Crystals of space group P3m1 and their calculated band gaps

Table 1 gives calculated values of band gaps for 6 crystals of space group P3m1. The calculations used HSE06 and were run in VASP 6.6.1. The crystal structures were relaxed beforehand with r2SCAN. The column of mean atomic masses is derived from the formulas, not from the calculations.

```
crystal     band gap (eV)  mean atomic mass (u)
HfNbWC3              0.00                 81.88
ZnHgTeSe             0.20                118.14
Ga2InAsP2            1.08                 65.19
Al2In4As5P           1.13                 76.57
TiSiC2               1.73                 24.99
HfSiC2               1.95                 57.65
```

Where the mean atomic mass is higher, the band gap is usually smaller. A counterexample is found in ZnHgTeSe and HfNbWC3. With 118.14 u against 81.88 u, ZnHgTeSe has the higher mean atomic mass. With 0.20 eV against 0.00 eV, its band gap is still larger than that of HfNbWC3.